**Table of lattice parameter a and maximum zone-centre phonon frequency without LO shift for crystals with the rock-salt structure**

This table collects calculated lattice parameter a and maximum zone-centre phonon frequency without LO shift for 10 crystals with the rock-salt structure, obtained with MACE-MPA-0 in MACE 0.3.16. The mean atomic mass is not a calculated result but follows from the formula.

```
crystal	mean atomic mass (u)	a (Å)	max. phonon at Γ, no LO shift (cm⁻¹)
SmBi	180	6.45	109.6
SrSe	83	6.30	128.3
LaAs	107	6.20	120.5
YAs	82	5.84	165.4
KH	20	5.65	483.3
SiSn	73	5.62	173.1
SnP	75	5.55	118.2
ScAs	60	5.49	221.3
ScS	39	5.20	283.2
TmN	91	4.80	225.7
```

Crystals with a higher mean atomic mass mostly have a lower maximum zone-centre phonon frequency without LO shift, though not without exception. The tendency does not hold for TmN and SnP. With 91 u against 75 u, TmN leads in mean atomic mass, while its maximum zone-centre phonon frequency without LO shift of 225.7 cm⁻¹ is higher than the 118.2 cm⁻¹ of SnP. The highest maximum zone-centre phonon frequency without LO shift in the table belongs to KH (483.3 cm⁻¹), the lowest to SmBi (109.6 cm⁻¹).